### Computed Poisson's ratio, mean nearest-neighbour distance, shear modulus and elastic constant C12 of crystals with the half-Heusler structure

This table holds 8 crystals with the half-Heusler structure. Its columns give the Poisson's ratio, mean nearest-neighbour distance, shear modulus and elastic constant C12. All values came from r2SCAN calculations in GPAW.

```
crystal  Poisson's ratio  mean nearest-neighbour distance (Å)  shear modulus (GPa)  C12 (GPa)
YPtBi             0.2954                                2.902                   46      66.44
LiInGe            0.1790                                2.734                   42      26.71
LuNiSb            0.2339                                2.695                   69      53.01
TiOsTe            0.3225                                2.651                   69     126.67
NbFeBi            0.3252                                2.620                   63      88.95
LiAlGe            0.1461                                2.592                   57      27.34
LiGaGe            0.1994                                2.583                   43      34.16
LiZnP             0.1761                                2.470                   57      34.29
```

TiOsTe had the highest elastic constant C12 in the table, 126.67 GPa. LiInGe had the lowest, 26.71 GPa. A higher elastic constant C12 generally went with a higher Poisson's ratio. This was a tendency, not a strict rule. TiOsTe went against this. Its elastic constant C12 was higher than that of NbFeBi (126.67 GPa against 88.95 GPa). Yet its Poisson's ratio was lower: 0.3225 against 0.3252. The 4 crystals that contain lithium had a mean elastic constant C12 of 30.62 GPa. The others averaged 83.77 GPa. In LiAlGe 27.34 GPa, LiGaGe 34.16 GPa, LiInGe 26.71 GPa, one element moved down its group. The elastic constant C12 followed no single direction.